Computed change in volume per atom and density of states near the Fermi level for point defects in crystals that contain palladium

The table below holds the change in volume per atom and density of states near the Fermi level of 11 point defects in crystals that contain palladium, obtained from r2SCAN calculations performed in VASP.

```
crystal,crystal structure,defect,change in volume (%),DOS within 0.4 eV of the Fermi level (states/eV per atom)
FePd3,Cu3Au type,12.5% Mn,0.35,0.7
Zr2TiPdSi4,Pm,25% Ge,1.92,0.4
LiMgPdSn,F-43m,25% In,1.90,0.2
PdPtTe2Se2,Pm,"P-doped, cell of 24 atoms",-1.65,0.3
PdIr2W,P-6m2,"25% Au, +0.75% biaxial strain in the (0001) plane",0.86,0.6
PdPtSi2,P2_1/m,6.25% Ge,0.59,0.2
Pd2Si,antifluorite,"Bi-doped, cell of 24 atoms",4.94,0.5
PdTe,NiAs type,"Au-doped, cell of 32 atoms",0.90,0.5
LaPd2Ge2,I4/mmm,25% Ga,0.36,0.6
Au2PdSn3,R-3c,16.7% Ga,-2.88,0.3
InPd5P,P4/mmm,"As-doped, cell of 28 atoms",1.06,0.2
```

The data give no clear link between the change in volume per atom and the density of states near the Fermi level.